Density and elastic constant C12 of crystals of space group P4/nmm

Listed below are 8 crystals of space group P4/nmm with their density and elastic constant C12, all calculated with PET-OMat-S using UPET 0.3.1.

```
crystal	density (g/cm³)	C12 (GPa)
NaMgSb	3.3	8
LiMgBi	5.7	30
LiBeSb	4.2	16
CaHfN2	6.4	123
TaRh	14.4	226
HfNbN	11.1	138
LiMgAs	3.3	16
LiMgSb	3.9	26
```

Among these crystals, the elastic constant C12 is highest for TaRh (226 GPa) and lowest for NaMgSb (8 GPa). In general, the density is higher where the elastic constant C12 is higher. An exception appears when LiMgSb is compared with LiBeSb. With an elastic constant C12 of 26 GPa against 16 GPa, LiMgSb has the higher elastic constant C12, while its density (3.9 g/cm³) is lower than that of LiBeSb (4.2 g/cm³). Averaged over the 4 crystals that contain magnesium, the elastic constant C12 is 20 GPa. The remaining crystals average 126 GPa. The series LiMgAs 16 GPa, LiMgSb 26 GPa, LiMgBi 30 GPa shows an elastic constant C12 that rises with every step down the group.